# A table of interlayer binding energy, ionisation energy and mean nearest-neighbour distance for sheets that contain sulfur

This table lists the interlayer binding energy, ionisation energy and mean nearest-neighbour distance of 6 sheets that contain sulfur. All values were calculated with PBE+D3(BJ) in GPAW 26.7.0.

```
crystal	form	binding energy of the two layers (J/m²)	ionisation energy (eV)	mean nearest-neighbour distance (Å)
InS	parallel, S over S	0.18	6.21	2.5294
GaS	turned 180°, S over S	0.19	6.09	2.3561
PtS2	parallel, S over S	0.27	6.03	2.3920
SnS2	parallel, S over a deeper S	0.31	6.73	2.5802
MoS2	turned 180°, S over S	0.34	5.69	2.4013
ZrS2	turned 180°, S over Zr	0.36	6.40	2.5567
```

Which crystal has the largest mean nearest-neighbour distance? It is SnS2, at 2.5802 Å. The smallest belongs to GaS, at 2.3561 Å. There is a trend here. As the mean nearest-neighbour distance goes up, the ionisation energy tends to go up too. Expect some exceptions. Not every pair follows the trend. For MoS2 the mean nearest-neighbour distance is 2.4013 Å and the ionisation energy is 5.69 eV. For GaS they are 2.3561 Å and 6.09 eV. So MoS2 has the larger mean nearest-neighbour distance, but its ionisation energy is lower.